For 10 crystals that contain gallium, the elastic constant C33, estimated Vickers hardness and longitudinal speed of sound were calculated with PET-OMat-S using UPET, and the results are collected in the table below.

| crystal | C33 (GPa) | estimated Vickers hardness (GPa) | longitudinal speed of sound (km/s) |
|---|---|---|---|
| AlGaIn3Sb5 (R3m) | 78.4 | 3 | 3.55 |
| Ga3In4Sb7 (R3m) | 75.8 | 3 | 3.46 |
| Al2GaAs2N (P3m1) | 172.7 | 5 | 5.37 |
| Ga5SbAs4 (R3m) | 117.2 | 5 | 4.49 |
| Ga3InP4 (P3m1) | 157.1 | 6 | 5.46 |
| Ga3AsPN (P3m1) | 175.8 | 6 | 5.28 |
| GaBP2 (P3m1) | 297.6 | 11 | 7.38 |
| Ga5In3N8 (P3m1) | 299.0 | 12 | 6.30 |
| Al5GaN6 (R3) | 365.1 | 18 | 9.73 |
| Al2GaBN4 (I-42m) | 336.1 | 22 | 9.94 |

On the whole, the longitudinal speed of sound tends to rise with the estimated Vickers hardness. The tendency does not hold for Ga3AsPN and Al2GaAs2N. The estimated Vickers hardness is 6 GPa for Ga3AsPN and 5 GPa for Al2GaAs2N, while the longitudinal speed of sound is 5.28 km/s and 5.37 km/s respectively, so the longitudinal speed of sound of Ga3AsPN is lower.